The Fermi velocity, mean nearest-neighbour distance and density of states near the Fermi level in this table belong to 15 elemental crystals and result from calculations with TM in VASP.

| crystal | mean Fermi velocity (×10⁵ m/s) | mean nearest-neighbour distance (Å) | DOS within 0.2 eV of the Fermi level (states/eV per atom) |
|---|---|---|---|
| Ti (Fddd) | 2.3 | 2.7708 | 2.06 |
| Ti (hcp) | 2.9 | 2.8648 | 1.03 |
| Nb (hcp) | 4.7 | 2.8597 | 1.37 |
| Ir (R-3m) | 5.4 | 2.7003 | 1.06 |
| Nb (Fddd) | 5.5 | 2.7515 | 1.12 |
| Nb (bcc) | 5.6 | 2.8483 | 1.53 |
| Ir (fcc) | 8.0 | 2.7107 | 0.90 |
| W (bcc) | 8.0 | 2.7425 | 0.42 |
| Cu (hcp) | 9.5 | 2.5193 | 0.33 |
| Cu (R-3m) | 10.1 | 2.5098 | 0.30 |
| Cu (bcc) | 10.7 | 2.4530 | 0.31 |
| Sn (I4_1/amd) | 13.1 | 2.9931 | 0.44 |
| In (hcp) | 14.1 | 3.2496 | 0.48 |
| Al (fcc) | 14.6 | 2.8135 | 0.38 |
| In (I4/mmm) | 16.2 | 3.1945 | 0.41 |

In (I4/mmm) has the highest Fermi velocity in the table, 16.2 ×10⁵ m/s, and Ti (Fddd) has the lowest, 2.3 ×10⁵ m/s. The density of states near the Fermi level and the Fermi velocity mostly move in opposite directions: where the density of states near the Fermi level is higher, the Fermi velocity is usually lower. Compare Nb (bcc) and Ti (hcp): the density of states near the Fermi level is 1.53 states/eV per atom for Nb (bcc) and 1.03 states/eV per atom for Ti (hcp), while the Fermi velocity is 5.6 ×10⁵ m/s and 2.9 ×10⁵ m/s. So Nb (bcc) has the higher density of states near the Fermi level but a higher Fermi velocity. The mean Fermi velocity is 5.3 ×10⁵ m/s for the 3 crystals that contain niobium and 9.6 ×10⁵ m/s for the rest.